For 11 films that contain tellurium I computed the density of states near the Fermi level and work function using r2SCAN as implemented in the unnamed plane-wave code. The values are collected below. The geometries come from an earlier relaxation with PBEsol.

| crystal | crystal structure | film | DOS within 0.2 eV of the Fermi level (states/eV per atom) | work function (eV) |
|---|---|---|---|---|
| CoTe2(010) | Pnnm | 18.6 Å | 0.6 | 4.81 |
| TaTeS(001) | I-4m2 | 15.7 Å | 0.5 | 4.79 |
| Ta2NbTe6(010) | C2/m | 7.2 Å | 0.5 | 5.04 |
| PtTe(10-10) | NiAs type | 14.6 Å | 0.5 | 4.76 |
| ReMoTe2S2(110) | Imm2 | 5.0 Å | 0.5 | 4.78 |
| Pd3PtTe4(10-10) | P-3m1 | 7.2 Å | 0.4 | 4.78 |
| PdTe2(11-20) | CdI2 type | 6.1 Å | 0.4 | 4.91 |
| Mn4P3Te(100) | – | 10 Å, Te at the surface | 0.4 | 4.35 |
| PtSnTe4(100) | C2/m | 16.4 Å | 0.3 | 4.62 |
| Mn3Te2Se4(001) | – | 9 Å, Te at the surface | 0.3 | 4.74 |
| GaIn3Te4(010) | P-1 | 20.9 Å | 0.3 | 4.22 |

On the whole, the density of states near the Fermi level is higher where the work function is larger. Compare PdTe2(11-20) with PtTe(10-10): the first has the larger work function (4.91 eV against 4.76 eV) and still the lower density of states near the Fermi level (0.4 states/eV per atom against 0.5 states/eV per atom).

A similar work function does not mean a similar density of states near the Fermi level here: PtTe(10-10) has 4.76 eV and 0.5 states/eV per atom, Mn3Te2Se4(001) has 4.74 eV and 0.3 states/eV per atom. The work function ranges from 4.22 eV for GaIn3Te4(010) to 5.04 eV for Ta2NbTe6(010).